For 7 films that contain nickel, the work function and net spin moment per atom were calculated with r2SCAN, using VASP 6.6.1, and are listed in the table. These calculations start from structures that had already been relaxed with PBEsol.

| crystal | crystal structure | film | work function (eV) | net moment per atom (μB) |
|---|---|---|---|---|
| Fe4Ni(110) | I4/m | 8.9 Å | 3.92 | 2.5 |
| Fe2CoNi(110) | P4/mmm | 8.1 Å | 4.83 | 2.1 |
| Co3Ni2(001) | C2/m | 3.9 Å | 4.25 | 1.4 |
| Fe2Ni5(100) | C2/m | 15.0 Å | 4.65 | 1.3 |
| Co2Ni2PtRu(001) | – | 10 Å, Ru at the surface | 4.91 | 1.3 |
| CoNi2(0001) | CdI2 type | 6.0 Å | 4.70 | 1.1 |
| CoNiPt(110) | I4mm | 7.4 Å | 5.02 | 1.0 |

Of all entries, CoNiPt(110) shows the smallest net spin moment per atom, 1.0 μB, while Fe4Ni(110) shows the largest, 2.5 μB. In most cases, a crystal whose work function is larger has a smaller net spin moment per atom. One exception is Fe2CoNi(110). Its work function of 4.83 eV is larger than the 4.65 eV of Fe2Ni5(100), but its net spin moment per atom, 2.1 μB, is larger than that of Fe2Ni5(100), 1.3 μB. Of the crystals listed, 3 contain iron. Their mean net spin moment per atom is 2.0 μB, compared with 1.2 μB for the others.